# Results for crystals of space group Pmc2_1 that contain silicon: density, lattice parameter a, lattice parameter b and formation energy

For 7 crystals of space group Pmc2_1 that contain silicon we calculated the density, lattice parameter a, lattice parameter b and formation energy with HSE06 in the unnamed code, and the results are in the table below.

```
crystal  density (g/cm³)  a (Å)  b (Å)  formation energy (eV/atom)
PtIrSi2           12.725   3.53   6.03                       -0.90
PdPtSi2           10.048   3.52   6.03                       -0.73
NiIrSi2            9.825   3.24   5.93                       -0.70
NiPdSi2            6.960   3.30   5.89                       -0.58
CoPtSi2            9.903   3.36   5.89                       -0.61
NiPtSi2            9.652   3.42   5.79                       -0.67
CoNiSi2            6.236   3.21   5.67                       -0.44
```

There is a rough trend that the formation energy is lower where the lattice parameter b is larger. The trend breaks for NiPdSi2 and NiPtSi2. NiPdSi2 has a lattice parameter b of 5.89 Å and NiPtSi2 one of 5.79 Å, yet the formation energy is -0.58 eV/atom for NiPdSi2 and -0.67 eV/atom for NiPtSi2, so higher for NiPdSi2. Averaged over the 4 crystals that contain nickel, the lattice parameter b is 5.82 Å. For the rest it is 5.98 Å.